### Results for crystals of space group C2/m that contain sulfur: mean nearest-neighbour distance and effective hole mass

Each of the 9 crystals of space group C2/m that contain sulfur in the table has been treated with r2SCAN+D3(BJ) in VASP 6.6.1, and the mean nearest-neighbour distance and effective hole mass given there are the results of these calculations.

```
crystal     mean nearest-neighbour distance (Å)  hole mass (mₑ)
GaInS2                                    2.368           0.407
GeSnSe2S2                                 2.513           0.474
Ga3Te2S                                   2.464           0.490
SnSeS                                     2.614           0.493
ZrSn3Se2S6                                2.592           0.563
ZnPS3                                     2.126           0.663
Zr2Hf3S10                                 2.540           0.787
W2TeS3                                    2.453           0.791
MoSeS                                     2.440           0.832
```

At the upper end of the mean nearest-neighbour distance values stands SnSeS with 2.614 Å. The lower end is held by ZnPS3, with 2.126 Å. Across these crystals, mean nearest-neighbour distance and effective hole mass appear to vary independently of one another.